# Results for crystals that contain gallium: band gap and mean nearest-neighbour distance

For 13 crystals that contain gallium, the band gap and mean nearest-neighbour distance were computed at the PBE level with Quantum ESPRESSO. The table gives the results.

| crystal | band gap (eV) | mean nearest-neighbour distance (Å) |
|---|---|---|
| Ga5InSb3As3 (Cm) | 0.000 | 2.570 |
| GaIn7As4P4 (Pmm2) | 0.000 | 2.558 |
| Ga2InBi3 (P3m1) | 0.000 | 2.818 |
| GaIn3Bi4 (P-43m) | 0.000 | 2.872 |
| Ga2SbN (R3m) | 0.000 | 2.174 |
| AlGa3Sb2As2 (R3m) | 0.000 | 2.552 |
| Sc3GaIn2N6 (C2/m) | 0.364 | 2.224 |
| AlGa4P4N (Cm) | 0.442 | 2.224 |
| ScAlGaN3 (I4mm) | 0.861 | 2.045 |
| ScAlGaN3 (Imm2) | 1.662 | 2.085 |
| Al4GaN5 (R3m) | 2.958 | 1.910 |
| YGaO3 (R3c) | 3.436 | 2.021 |
| SrYGaO4 (I4mm) | 3.788 | 2.076 |

The mean nearest-neighbour distance barely separates ScAlGaN3 (I4mm) (2.045 Å) from YGaO3 (2.021 Å), while the band gap does: 0.861 eV against 3.436 eV. The table shows a tendency for the band gap to drop as the mean nearest-neighbour distance rises.

An exception appears between SrYGaO4 (mean nearest-neighbour distance 2.076 Å, band gap 3.788 eV) and Al4GaN5 (mean nearest-neighbour distance 1.910 Å, band gap 2.958 eV). The mean nearest-neighbour distance is larger for SrYGaO4, but its band gap is larger. Among the 5 crystals that contain indium, the band gap averages 0.073 eV. Outside this group the average is 1.643 eV.

Band gaps calculated with PBE are usually smaller than measured ones. Whether each of these crystals can actually be made is not settled by such calculations, and some are known only on paper.